## Computed distance to the site's neighbours and maximum gap near the Fermi level across point defects in crystals that contain sulfur

Using VASP and PBE, we calculated the distance to the site's neighbours and maximum gap near the Fermi level of 12 point defects in crystals that contain sulfur, and the table that follows lists them for each crystal.

```
crystal     crystal structure                             defect  mean distance to neighbours (Å)  max. gap near the Fermi level (eV)
WS2                         –                    7.14% As, sheet                           2.5780                                 1.6
HfSn3S8                  R-3m                           12.5% Cl                           2.8188                                 0.7
S                      P3_121         Br-doped, cell of 27 atoms                           2.5427                                 1.2
Hf2SnSe3S3                  –  Te-doped, sheet, cell of 27 atoms                           2.9209                                 0.3
Zn2SeS                   P3m1                           11.1% Cl                           2.6402                                 1.1
MgSO4                    Cmcm                           16.7% Cu                           2.1644                                 4.3
Sn4SeS7                   R3m                           7.14% As                           2.7575                                 0.3
ZnS               zinc blende                            12.5% P                           2.3270                                 1.7
Na6Sn2S7                 C2/c         In-doped, cell of 30 atoms                           2.4785                                 1.9
SnS2                    Fd-3m         Se-doped, cell of 24 atoms                           2.7194                                 1.0
WSBr                    F-43m                           12.5% Te                           2.8172                                 0.6
SnPS3                       –  Pb-doped, sheet, cell of 30 atoms                           3.0287                                 1.7
```

If you plot the distance to the site's neighbours against the maximum gap near the Fermi level, most points follow a falling trend, so a larger maximum gap near the Fermi level usually means a smaller distance to the site's neighbours. You can see an exception in Pb-doped SnPS3 and Se-doped SnS2: Pb-doped SnPS3 has the larger maximum gap near the Fermi level of the two, 1.7 eV compared with 1.0 eV, and still its distance to the site's neighbours (3.0287 Å) is larger than that of Se-doped SnS2 (2.7194 Å). A mean maximum gap near the Fermi level of 0.6 eV is found for the 3 crystals that contain selenium, against 1.6 eV for all the others.